Results for crystals of space group P3m1 that contain nitrogen: elastic constant C33, lattice parameter c, band gap and Young's modulus

Here we collect 9 crystals of space group P3m1 that contain nitrogen and their elastic constant C33, lattice parameter c, band gap and Young's modulus. Every value was calculated with PBEsol, using CP2K 2026.2.

| crystal | C33 (GPa) | c (Å) | band gap (eV) | Young's modulus (GPa) |
|---|---|---|---|---|
| WMoN2 | 687 | 6.3239 | 0.00 | 217.39 |
| RuWN2 | 615 | 6.4156 | 0.00 | 238.60 |
| AlWN2 | 571 | 5.7735 | 0.00 | 272.04 |
| Al2GaN3 | 413 | 7.6881 | 2.88 | 280.61 |
| Al2InN3 | 369 | 8.0629 | 1.12 | 213.29 |
| HfCdN2 | 342 | 5.7216 | 1.17 | 169.34 |
| ZnSnN2 | 231 | 5.5188 | 0.00 | 155.19 |
| CdGeSbN | 122 | 6.6743 | 0.00 | 55.61 |
| YInN2 | 104 | 5.5741 | 0.48 | 93.73 |

In terms of Young's modulus, CdGeSbN sits at the low end with 55.61 GPa and Al2GaN3 at the high end with 280.61 GPa. On the whole, the Young's modulus and the elastic constant C33 go up together: a higher Young's modulus tends to come with a higher elastic constant C33. Al2GaN3 and WMoN2 do not follow this. The Young's modulus of Al2GaN3 is higher (280.61 GPa versus 217.39 GPa), but its elastic constant C33 of 413 GPa is lower than the 687 GPa of WMoN2. WMoN2 and Al2InN3 are a good example that a similar Young's modulus does not mean a similar elastic constant C33: 217.39 GPa and 213.29 GPa, but 687 GPa and 369 GPa. Crystals that contain aluminium (3 of them) have a mean Young's modulus of 255.31 GPa, compared with 154.98 GPa for the others.